This table contains calculated work function, surface energy and mean nearest-neighbour distance for 7 films with (11-20) faces that contain carbon. Method: r2SCAN. Program: VASP.

```
crystal,crystal structure,film,work function (eV),surface energy (J/m²),mean nearest-neighbour distance (Å)
Si3Ge2C(11-20),P3m1,5.5 Å,5.034,0.908,2.14
TaSi2C3(11-20),P3m1,7.0 Å,4.240,1.255,1.79
TiMoC2(11-20),R-3m,4.5 Å,4.175,3.187,2.09
TaAlSiC(11-20),R3m,4.5 Å,4.131,2.022,2.16
HfTaC2(11-20),R-3m,6.4 Å,3.691,3.656,2.11
NbVC(11-20),P3m1,4.5 Å,3.478,3.222,2.02
ScBC(11-20),P6_3/mmc,4.4 Å,3.313,2.184,1.88
```

The table shows a tendency for the surface energy to be lower in crystals whose work function is larger. An exception is HfTaC2(11-20): its work function is larger than that of ScBC(11-20) (3.691 eV against 3.313 eV), but its surface energy is higher (3.656 J/m² against 2.184 J/m²). For TaSi2C3(11-20) and TiMoC2(11-20), the work function is 4.240 eV and 4.175 eV respectively, nearly the same, whereas the surface energy is 1.255 J/m² and 3.187 J/m². Averaged over the 3 crystals that contain silicon, the work function is 4.468 eV. Over the others it is 3.664 eV. ScBC(11-20) has the smallest work function in the table, at 3.313 eV. The largest work function, 5.034 eV, is found for Si3Ge2C(11-20).